The table lists the change in volume per atom and distance to the site's neighbours of 17 point defects in crystals that contain tin, calculated with rev-vdW-DF2 in VASP.

| crystal | crystal structure | defect | change in volume (%) | mean distance to neighbours (Å) |
|---|---|---|---|---|
| SnCl2 | Pnma | 25% Bi | 4.63 | 3.04 |
| SnF4 | I4/mmm | 25% O, +0.8% biaxial strain in the (001) plane | 2.31 | 1.98 |
| HfSnS4 | P3m1 | 6.25% As | 0.83 | 2.74 |
| PtSn2SeS5 | P3m1 | 12.5% Sb | 0.68 | 2.70 |
| CuSnO2 | P4mm | 12.5% Ga | 0.61 | 1.93 |
| SnSb2Te4 | R-3m | Br-doped, cell of 28 atoms | 0.45 | 3.22 |
| BaSnF4 | P4/nmm | Pb-doped, cell of 24 atoms | 0.39 | 2.34 |
| GeSnS2 | Pmn2_1 | 25% Bi | 0.22 | 2.82 |
| Mo3SnS8 | P-6m2 | 8.33% Re | 0.07 | 2.41 |
| Cd2Sn2Se3S | Pm | 12.5% Ga | -0.41 | 2.90 |
| Sn2SeS3 | Cm | 5.56% As | -1.46 | 2.72 |
| Sn2PbO3 | P4/nmm | In-doped, cell of 24 atoms | -1.57 | 2.30 |
| SnO | P4/nmm | P-doped, cell of 32 atoms | -1.91 | 1.97 |
| Sn2H2S | C2/m | F-doped, cell of 30 atoms | -1.96 | 3.02 |
| SnSe | Pnma | 12.5% Al | -2.19 | 2.49 |
| PtSn3Se8 | P-3m1 | 4.17% As | -2.30 | 2.72 |
| TiSn2Se2S4 | P3m1 | 25% Al | -3.34 | 2.53 |

We find no clear pattern between the change in volume per atom and the distance to the site's neighbours in these crystals.